Table: volume per atom and bulk modulus of crystals that contain oxygen

For 10 crystals that contain oxygen, the volume per atom and bulk modulus were calculated with r2SCAN in the unnamed code. The results are given below.

```
crystal                volume per atom (Å³)  bulk modulus (GPa)
TiO2 (C2/m)                           11.89              199.84
IrO2 (I4_1/amd)                       12.05              214.12
Sr3TaGa3Si2O14 (P321)                 13.19              105.63
ScAl3O6 (R3)                           9.21              228.48
ScAsO4 (I-4)                          22.52                8.66
Hf2GeSnO8 (Immm)                      11.64              223.46
BaCuAgO2 (C2/c)                       17.48               69.18
IrRuO4 (I4_1md)                       10.50              292.91
WO3 (Cmcm)                            13.97              158.81
IrRu3O8 (Immm)                        10.44              289.74
```

As a rule, the bulk modulus falls as the volume per atom rises, although individual crystals deviate. IrRuO4 is an exception to this: its volume per atom is larger than that of ScAl3O6 (10.50 Å³ against 9.21 Å³), yet its bulk modulus is higher (292.91 GPa against 228.48 GPa). The volume per atom ranges from 9.21 Å³ for ScAl3O6 to 22.52 Å³ for ScAsO4.